The table lists the density of states near the Fermi level, volume per atom, formation energy and Fermi velocity of 8 crystals that contain tantalum, calculated with WC in SIESTA.

| crystal | structure | DOS within 0.2 eV of the Fermi level (states/eV per atom) | volume per atom (Å³) | formation energy (eV/atom) | mean Fermi velocity (×10⁵ m/s) |
|---|---|---|---|---|---|
| TiTaCN | P4/mmm | 0.4 | 10.3 | -1.404 | 7.671 |
| ZrTaSiN | R3m | 0.4 | 14.5 | -1.002 | 4.086 |
| TaAl | P4/mmm | 0.4 | 16.5 | -0.221 | 6.039 |
| TaFe3 | Fm-3m | 0.5 | 12.5 | -0.113 | 3.315 |
| Hf2TaC | Imm2 | 0.7 | 16.2 | -0.149 | 2.915 |
| LiTa2Au | Pmmm | 0.9 | 16.3 | 0.231 | 4.174 |
| Ta3Ag | Cu3Au type | 1.2 | 17.5 | 0.269 | 3.738 |
| Ta3Nb | Cmmm | 1.4 | 17.7 | 0.004 | 4.567 |

The formation energy mostly follows the density of states near the Fermi level: crystals with a higher density of states near the Fermi level generally show a higher formation energy. The trend does not hold for Hf2TaC and TaFe3. Although Hf2TaC has the higher density of states near the Fermi level, 0.7 states/eV per atom compared with 0.5 states/eV per atom, its formation energy of -0.149 eV/atom is lower than that of TaFe3, -0.113 eV/atom. The formation energy ranges from -1.404 eV/atom for TiTaCN to 0.269 eV/atom for Ta3Ag.